The ionisation energy, band gap and electron affinity of films that contain gallium

We calculated the ionisation energy, band gap and electron affinity of 16 films that contain gallium with AM05, using SIESTA, and collect the results here. Before these calculations, all structures had been relaxed with PBEsol.

| crystal | crystal structure | film | ionisation energy (eV) | band gap (eV) | electron affinity (eV) |
|---|---|---|---|---|---|
| ScGaN2(100) | Pmn2_1 | 10.0 Å | 4.26 | 2.7 | 1.6 |
| Al3GaO6(0001) | – | 9 Å, Ga at the surface | 6.35 | 4.1 | 2.3 |
| AlGaB2N4(11-20) | P3m1 | 7.2 Å | 5.02 | 2.3 | 2.7 |
| GaIn2As3(100) | Imm2 | 4.2 Å | 5.01 | 1.7 | 3.3 |
| Al2GaIn2As5(11-20) | R3m | 4.1 Å | 5.21 | 1.8 | 3.4 |
| GaInSb2(11-20) | P3m1 | 4.4 Å | 4.91 | 1.4 | 3.5 |
| Ga3AlN4(11-20) | P3m1 | 7.9 Å | 5.64 | 2.0 | 3.6 |
| Ga2O3(0001) | R-3c | 4.5 Å | 6.13 | 2.5 | 3.6 |
| GaIn2Sb3(11-20) | P3m1 | 9.0 Å | 4.44 | 0.8 | 3.7 |
| AlGaInSb3(100) | Imm2 | 8.9 Å | 4.45 | 0.7 | 3.7 |
| AlGa2In2As5(11-20) | R3m | 8.3 Å | 4.92 | 1.2 | 3.8 |
| Al2GaP2N(100) | Imm2 | 3.6 Å | 5.26 | 1.3 | 4.0 |
| Ga3P2N(10-10) | – | 10 Å, N at the surface | 4.91 | 0.9 | 4.0 |
| InGaZnO4(11-20) | R3m | 8.3 Å | 5.96 | 1.5 | 4.4 |
| GaCuTeS(11-20) | R3m | 6.0 Å | 4.80 | 0.3 | 4.5 |
| GaInS3(010) | Cc | 6.7 Å | 6.20 | 1.7 | 4.5 |

The electron affinity and the band gap tend to move in opposite directions, so a larger electron affinity usually comes with a smaller band gap. The trend does not hold for GaInS3(010) and GaIn2Sb3(11-20). With 4.5 eV against 3.7 eV, GaInS3(010) has the larger electron affinity, and still its band gap, at 1.7 eV, is larger than that of GaIn2Sb3(11-20), at 0.8 eV. InGaZnO4(11-20) and AlGaInSb3(100) also go against the tendency. The electron affinity of InGaZnO4(11-20) is larger (4.4 eV against 3.7 eV), but its band gap (1.5 eV) is larger than that of AlGaInSb3(100) (0.7 eV).